## Results for point defects in crystals that contain tellurium: change in volume per atom and maximum gap near the Fermi level

You'll find 20 point defects in crystals that contain tellurium listed below together with their change in volume per atom and maximum gap near the Fermi level, each calculated with PBE+D3(BJ) using VASP 6.6.1.

| crystal | crystal structure | defect | change in volume (%) | max. gap near the Fermi level (eV) |
|---|---|---|---|---|
| W4Te3Se5 | P3m1 | I-doped, cell of 36 atoms | −0.24 | 0.51 |
| Sb2Te2S | P1 | Bi-doped, cell of 30 atoms | 0.69 | 0.22 |
| BiSb3Te2Se4 | Pm | Sn-doped, cell of 30 atoms | −0.62 | 0.29 |
| ScAsTeSe2 | R3m | P-doped, cell of 35 atoms | −2.00 | 0.41 |
| W2TeSe3 | Pmn2_1 | 16.7% I | 3.16 | 0.26 |
| Mo2TeSe3 | P3m1 | As-doped, −3% biaxial strain in the (0001) plane, cell of 24 atoms | −1.75 | 0.52 |
| YBiTe3 | R3m | 16.7% I, +0.8% biaxial strain in the (0001) plane | 4.77 | 0.22 |
| CdPbTe2 | R3m | Au-doped, cell of 28 atoms | −1.61 | 0.39 |
| Sb2TeSeS | R3m | Cl-doped, −1.5% biaxial strain in the (0001) plane, cell of 35 atoms | 1.05 | 0.36 |
| Mo4Te3S5 | Cm | 12.5% Sc | 0.88 | 0.23 |
| MoTeSe | P6_3mc | Cl-doped, +1% biaxial strain in the (0001) plane, cell of 24 atoms | −0.21 | 0.43 |
| GaInTeSe | R3m | 25% I, −1.5% biaxial strain in the (0001) plane | 0.20 | 0.50 |
| BiSb3Te4S2 | Cm | Pb-doped, cell of 30 atoms | 0.61 | 0.33 |
| Sb4Te3Se3 | P1 | As-doped, cell of 30 atoms | −2.35 | 0.21 |
| Bi2Te3 | R-3m | 7.14% Pb | −0.21 | 0.29 |
| BiSbTeSe2 | P2/m | 12.5% P | −2.80 | 0.23 |
| Al2Te3 | R3 | 25% Mg | −0.35 | 0.40 |
| WMo3Te4Se4 | P3m1 | Bi-doped, cell of 36 atoms | −0.02 | 0.24 |
| La4Te3S3 | R3m | Sb-doped, cell of 30 atoms | −0.92 | 0.29 |
| Ga2TeSe | Cm | I-doped, cell of 36 atoms | 0.21 | 0.80 |

The maximum gap near the Fermi level ranges from 0.21 eV for As-doped Sb4Te3Se3 up to 0.80 eV for I-doped Ga2TeSe. The change in volume per atom and the maximum gap near the Fermi level seem to vary quite independently of each other in these crystals.